Calculated with PET-MAD-S 1.6 in UPET: mean nearest-neighbour distance, formation energy and maximum zone-centre phonon frequency without LO shift of 14 crystals of space group P-6m2.

```
crystal    mean nearest-neighbour distance (Å)  formation energy (eV/atom)  max. phonon at Γ, no LO shift (cm⁻¹)
Na2AlBC2                                2.1185                        0.25                                989.24
Ga2CuSnN4                               1.9785                        0.07                                828.42
Nb4VC2N3                                2.1987                       -0.97                                710.44
HfNbN2                                  2.2274                       -1.65                                667.18
MgTi4InC2                               2.3513                       -0.71                                623.32
InTl3C3                                 2.2101                        1.40                                569.19
Nb4AlSiN2                               2.3407                       -0.81                                526.33
Ta2InSnS4                               2.5567                       -1.00                                384.43
Na6BiN                                  2.6845                       -0.01                                281.41
BaAlPb                                  3.0951                       -0.47                                258.06
PtRu9                                   2.6341                        0.01                                249.74
Y2GaAs3                                 2.8385                       -0.97                                216.83
CuPd2Sb                                 2.6238                       -0.12                                214.20
K2ZnCdSb2                               3.0475                       -0.52                                192.34
```

BaAlPb has the largest mean nearest-neighbour distance in the table, 3.0951 Å. Ga2CuSnN4 has the smallest, 1.9785 Å. Sorting by mean nearest-neighbour distance brings out an inverse trend. A larger mean nearest-neighbour distance generally means a lower maximum zone-centre phonon frequency without LO shift. Against the trend, BaAlPb has a larger mean nearest-neighbour distance than CuPd2Sb, 3.0951 Å against 2.6238 Å, and a maximum zone-centre phonon frequency without LO shift that is higher, 258.06 cm⁻¹ against 214.20 cm⁻¹.